The table lists band gaps for 7 crystals of space group Fd-3m, calculated at the PW91 level with GPAW. Structures used here come from an earlier relaxation with PBEsol. The formula alone fixes the mean atomic mass, so this column is not a computed result.

\begin{tabular}{lrr}
\hline
crystal & band gap (eV) & mean atomic mass (u) \\
\hline
Hf3N4 & 0.79 & 84.50 \\
CsW2S6 & 0.00 & 76.99 \\
CsW2O6 & 0.00 & 66.29 \\
Zr3N4 & 0.48 & 47.10 \\
Ge3N4 & 2.23 & 39.13 \\
RbAlO2 & 3.52 & 36.11 \\
Si3N4 & 3.42 & 20.04 \\
\hline
\end{tabular}

As a rule, though not strictly, the band gap falls as the mean atomic mass rises in this table. Hf3N4 and CsW2O6 go against this tendency: Hf3N4 has the higher mean atomic mass (84.50 u against 66.29 u), yet its band gap is larger (0.79 eV against 0.00 eV).